## Mean nearest-neighbour distance and density calculated for crystals that contain silver

We calculated the mean nearest-neighbour distance and density of 15 crystals that contain silver with PBEsol in VASP. The table gives the values. No calculation was needed for the mean atomic mass, which followed from the formula.

\begin{tabular}{lrrr}
\hline
crystal & mean nearest-neighbour distance (Å) & mean atomic mass (u) & density (g/cm³) \\
\hline
CdAg2SnSe2S2 (Ama2) & 2.5056 & 84 & 5.4 \\
LiLaAg2 (P4/mmm) & 3.0763 & 90 & 6.7 \\
Ni3Ag3Sn2 (Amm2) & 2.6593 & 92 & 10.0 \\
NiCu4Ag (R-3m) & 2.3545 & 70 & 8.0 \\
TaAgS3 (Pnma) & 2.3693 & 77 & 5.9 \\
InCu2Ag (F-43m) & 2.7004 & 87 & 9.6 \\
In4Ni3Ag (P4/mmm) & 2.7226 & 93 & 9.7 \\
CdAg2Sn (F-43m) & 2.9554 & 112 & 9.3 \\
Ag3SBr (R32) & 2.5287 & 87 & 6.6 \\
Ag3Rh (Cu3Au type) & 2.8153 & 107 & 11.2 \\
AgAuTe (Fddd) & 2.6596 & 144 & 9.4 \\
BaIn2AgIr (I4mm) & 2.8455 & 133 & 9.1 \\
AgAu3Pt (P1) & 2.8184 & 179 & 18.1 \\
Mn2CuAgP2 (Pmm2) & 2.3075 & 57 & 7.2 \\
ZnCuAg (Imma) & 2.5635 & 79 & 8.6 \\
\hline
\end{tabular}

The density ranged from 5.4 g/cm³ for CdAg2SnSe2S2 to 18.1 g/cm³ for AgAu3Pt, so these two crystals had the lowest and the highest density in the set. The mean atomic mass and the density mostly rose together: crystals with a higher mean atomic mass generally showed a higher density. CdAg2SnSe2S2 did not follow this tendency. Its mean atomic mass was higher than that of Mn2CuAgP2 (84 u against 57 u), yet its density was lower, at 5.4 g/cm³ against 7.2 g/cm³. Since density is mean atomic mass over volume per atom, the larger volume per atom of CdAg2SnSe2S2 (25.691 Å³, compared with 13.219 Å³ for Mn2CuAgP2) made it the less dense of the two despite its heavier atoms. The 3 crystals that contain sulfur had a mean density of 6.0 g/cm³, against 9.7 g/cm³ for the remaining crystals.